Crystals that contain hafnium: minimum direct gap and effective electron mass

Listed below are 9 crystals that contain hafnium with their minimum direct gap and effective electron mass, as obtained from LDA calculations in Quantum ESPRESSO. The crystal structures used here had been relaxed beforehand with PBE+D3(BJ). No calculation is required for the mean atomic mass, which is fixed by the formula.

| crystal | structure | minimum direct gap (eV) | mean atomic mass (u) | electron mass (mₑ) |
|---|---|---|---|---|
| HfPtS4 | P2/m | 0.80 | 84 | 0.4 |
| HfTi3N4Cl4 | Cmm2 | 0.74 | 43 | 0.4 |
| HfSnS4 | P-3m1 | 1.46 | 71 | 0.4 |
| HfIN | R-3m | 2.12 | 106 | 1.0 |
| ZrHfS4 | P-3m1 | 1.34 | 66 | 0.5 |
| HfSnO4 | P-3m1 | 2.27 | 60 | 0.4 |
| HfNCl | R-3m | 2.46 | 76 | 1.0 |
| HfCdCl6 | R3 | 3.52 | 63 | 1.2 |
| ZrHfTi2O8 | Pmm2 | 2.20 | 41 | 0.9 |

In general, a larger effective electron mass goes with a larger minimum direct gap in this table, although the relation does not hold for every pair. One deviation is found for ZrHfS4 and HfSnO4. The effective electron mass is 0.5 mₑ for ZrHfS4 and 0.4 mₑ for HfSnO4, while the minimum direct gap is 1.34 eV and 2.27 eV, so the minimum direct gap of ZrHfS4 is smaller despite its larger effective electron mass.